Below are 8 crystals of four elements with their band gaps. The values come from LDA calculations in Elk 10.4.9. Structural relaxation had been carried out beforehand with HSE06. The mean atomic mass is not a calculated result. It follows from the formula.

```
crystal,band gap (eV),mean atomic mass (u)
La2ScAlO6 (R-3),4.3,45
Ba2ZrSnO6 (Fm-3m),4.1,58
NbAlPb2O6 (Fm-3m),2.6,63
ZrSnPb2O6 (P4/mmm),2.3,72
ZrGe2SnO6 (P4/mmm),1.3,45
MgPb2SeS2 (I4/mmm),0.9,97
MgSn2SeS2 (I4/mmm),0.3,67
InAgTeSe (I2_12_12_1),0.0,107
```

Where the mean atomic mass is higher, the band gap is mostly smaller. Compare NbAlPb2O6 with ZrGe2SnO6: the mean atomic mass is 63 u and 45 u respectively, so NbAlPb2O6 has the higher mean atomic mass, yet its band gap is larger (2.6 eV against 1.3 eV). Splitting the table, the 3 crystals that contain selenium average 0.4 eV in band gap, while the others average 2.9 eV. At 4.3 eV, the band gap of La2ScAlO6 is the largest in the table. That of InAgTeSe, 0.0 eV, is the smallest.

Band gaps calculated with LDA are usually smaller than measured ones.